# Calculated elastic constant C12 and minimum optical phonon frequency of crystals of three elements

This table collects calculated elastic constant C12 and minimum optical phonon frequency for 17 crystals of three elements. All values come from PET-OMat-S calculations carried out in UPET.

```
crystal    structure  C12 (GPa)  min. optical phonon at Γ (cm⁻¹)
HfNb2C      P6_3/mmc        201                               29
HfTaGe        I4/mmm        169                               83
ZnAl3Pd12     P4/mmm        147                               52
TaAl2Co       P4/mmm        133                              110
LaRu3Sn2      P6/mmm         97                              −93
Al2Cu5Ag        R-3m         92                               61
Mg2AuGe        F-43m         74                               56
Cu5Se2S3         R3m         73                               29
TiMoSe2        P-3m1         72                              142
GePb2C         P-4m2         47                               60
GaFe4S8        F-43m         40                              126
Sr2Zn5Ag5       P6mm         37                               56
SrCu2S2       I4/mmm         33                               78
Si4Ge7Sn3        R3m         31                               30
Li6CoAs2       P-62m         28                              −38
Sr2LuIn      Heusler         25                               54
NaHgBr2         R-3m         14                               32
```

The elastic constant C12 ranges from 14 GPa for NaHgBr2 to 201 GPa for HfNb2C. Across the table, the elastic constant C12 does not follow the minimum optical phonon frequency in any evident way. A mean elastic constant C12 of 124 GPa is found for the 3 crystals that contain aluminium, and one of 67 GPa for the remainder. An imaginary phonon frequency is listed here as a negative number. Its presence shows that the structure, as given, is not stable.